The table below lists 19 crystals that contain silicon with their minimum direct gap, static permittivity and effective electron mass. All values were calculated with PBEsol in Quantum ESPRESSO.

| crystal | minimum direct gap (eV) | static relative permittivity | electron mass (mₑ) |
|---|---|---|---|
| K2SiF6 (Fm-3m) | 7.5 | 6 | 0.6 |
| SiO2 (P6_222) | 5.8 | 5 | 0.5 |
| SiO2 (I-42d) | 5.8 | 4 | 0.6 |
| HfSi2O6 (C2) | 5.3 | 5 | 0.5 |
| SiGeO4 (I-4m2) | 4.2 | 11 | 0.4 |
| SiGeN2O (P2_1) | 3.8 | 7 | 0.4 |
| Hf2TiSiO8 (I-4m2) | 3.8 | 16 | 1.7 |
| ZnSiN2 (Pna2_1) | 3.6 | 10 | 0.3 |
| SiC5 (P3m1) | 3.1 | 8 | 0.4 |
| ZrSiO4 (Pmc2_1) | 3.0 | 8 | 1.5 |
| SnSiO4 (F-43m) | 3.0 | 4 | 0.5 |
| ZnSiN2 (R-3m) | 2.8 | 42 | 0.4 |
| SiGeS4 (I-4) | 2.5 | 9 | 0.8 |
| SnSiO4 (I4_1/amd) | 2.3 | 12 | 0.3 |
| ZrSiGe4N8 (R3m) | 1.8 | 18 | 0.2 |
| Si3SnC4 (P-43m) | 1.8 | 12 | 0.6 |
| SiGe3C4 (P-43m) | 1.7 | 11 | 0.4 |
| ZrSi3C4 (Amm2) | 1.5 | 16 | 0.5 |
| MgSiAs2 (Pna2_1) | 1.5 | 12 | 0.4 |

Crystals with a larger minimum direct gap tend to have a lower static permittivity, though not in every case. Not every pair follows this. For Hf2TiSiO8 the minimum direct gap is 3.8 eV and the static permittivity is 16. For SiGeS4 they are 2.5 eV and 9. So the larger minimum direct gap here comes with the higher static permittivity. Taking only the 4 crystals that contain nitrogen, the mean static permittivity comes to 19. The rest of the table gives 9.